# Overview of the calculated density of states near the Fermi level and change in volume per atom of point defects in crystals that contain germanium

For 18 point defects in crystals that contain germanium, the density of states near the Fermi level and change in volume per atom were calculated with PBEsol using VASP, and the results are given in the table.

| crystal | crystal structure | defect | DOS within 0.4 eV of the Fermi level (states/eV per atom) | change in volume (%) |
|---|---|---|---|---|
| VGe3 | Pm-3n | 16.7% Si | 0.645 | −2.9 |
| Pt2SiGe | Pmma | 25% Ga | 0.150 | −0.7 |
| Si2Ge3C | P3m1 | Bi-doped, cell of 24 atoms | 0.186 | 3.4 |
| TaWSi3Ge | Amm2 | Zn-doped, cell of 36 atoms | 0.287 | 0.4 |
| Sc4Co7Ge6 | Im-3m | 16.7% Si | 0.612 | −0.9 |
| PdIrGe | P4/nmm | Zn-doped, cell of 24 atoms | 0.548 | 0.6 |
| NiPdGe | P4/nmm | 12.5% Co | 0.205 | −0.1 |
| Ti2Zn3Ge3 | C2/m | Ga-doped, cell of 24 atoms | 0.364 | 0.3 |
| LiAlGe | half-Heusler | P-doped, cell of 48 atoms | 0.095 | −0.9 |
| Li4ZnAg2Ge | R3m | Si-doped, cell of 32 atoms | 0.271 | −0.7 |
| ZrTi3Si3Ge | Pm | 8.33% Sb, +2.4% biaxial strain in the (001) plane | 0.488 | 1.1 |
| WMoSi3Ge | P4mm | 8.33% In, +0.75% biaxial strain in the (001) plane | 0.229 | 1.5 |
| Pd3PtSi2Ge2 | Pm | 25% Sn | 0.269 | 2.8 |
| Si2GeC | Cm | 5.56% Ga | 0.152 | 0.3 |
| Co5Ru2Si2Ge2 | P3m1 | 20% Al | 0.849 | 4.5 |
| SiGePbC | P3m1 | 25% Sb | 0.253 | 4.5 |
| Pt4Si3Ge | P2_1/m | 12.5% Ag | 0.293 | 1.5 |
| YAgGe | P-62m | Ga-doped, cell of 27 atoms | 0.247 | 0.2 |

No clear relation between density of states near the Fermi level and change in volume per atom is apparent in this table. When the table is divided into the 10 crystals that contain silicon and the others, mean changes in volume per atom of 1.9 % and −0.6 % are found, respectively.